**Films that contain bromine and their minimum direct gap and ionisation energy**

We use GPAW with PBE0@PBE to calculate the minimum direct gap and ionisation energy of 9 films that contain bromine. The table shows the results. We first relax all structures with PBE and then carry out the calculations on them.

```
crystal          crystal structure                     film  minimum direct gap (eV)  ionisation energy (eV)
BaBrCl(100)                 P4/nmm                    9.9 Å                     6.67                    8.02
SrCa2Br2F4(110)                  –  10 Å, Br at the surface                     6.21                    8.83
K3BrCl2(001)                  Immm                   20.7 Å                     6.20                    7.06
Rb2BrCl(110)                P4/mmm                   14.5 Å                     5.79                    6.71
Li2AgBr3(010)                 C2/m                    6.0 Å                     4.93                    7.44
Ca2BrF3(010)                     –   8 Å, Br at the surface                     4.66                    7.19
TlBr(001)                rock salt                   16.9 Å                     3.96                    6.41
Mg2PBr(11-20)                  R3m                    4.2 Å                     3.57                    6.21
CsGeBr3(11-20)                 R3m                   16.0 Å                     3.46                    6.36
```

BaBrCl(100) has the largest minimum direct gap in the table (6.67 eV), and CsGeBr3(11-20) has the smallest minimum direct gap (3.46 eV). Most crystals follow one pattern here: the larger the minimum direct gap, the higher the ionisation energy.

Compared with Li2AgBr3(010), K3BrCl2(001) goes against the trend. It has a larger minimum direct gap, 6.20 eV instead of 4.93 eV, and still its ionisation energy of 7.06 eV is lower than the 7.44 eV of Li2AgBr3(010). For the minimum direct gap, we find a mean of 6.22 eV among the 3 crystals that contain chlorine and a mean of 4.46 eV among the others.